Here we look at 9 crystals that contain palladium. For each one, the table gives the maximum atomic spin moment and formation energy as calculated with PBEsol using the unnamed plane-wave code.

```
crystal      structure  max. spin moment of an atom (μB)  formation energy (eV/atom)
Co12PdIr3        P-6m2                               1.7                        0.09
Fe3Co3Ni2Pd       P31m                               2.5                        0.06
NiPd              Imma                               0.9                        0.06
CoPd              Pmmm                               1.9                        0.04
Mn4Co3Pd        P4/mmm                               3.4                        0.03
FeNi3Pd2          P4mm                               2.8                        0.02
Mn2NiPd         P4/mmm                               3.6                        0.00
MnCo3Pd2Pt2       Pmmm                               2.7                       -0.02
Mn2PdIr           C2/m                               3.0                       -0.02
```

Next, compare formation energy and maximum atomic spin moment. In this table, a higher formation energy usually goes along with a smaller maximum atomic spin moment. Exceptions do occur, such as Mn4Co3Pd compared with MnCo3Pd2Pt2. With 0.03 eV/atom against -0.02 eV/atom, Mn4Co3Pd has the higher formation energy, but its maximum atomic spin moment (3.4 μB) is larger than that of MnCo3Pd2Pt2 (2.7 μB).

On average, the maximum atomic spin moment is 3.2 μB for the 4 crystals that contain manganese and 2.0 μB for the remaining ones. Among these crystals, Mn2NiPd has the largest maximum atomic spin moment (3.6 μB). The smallest value, 0.9 μB, is found for NiPd.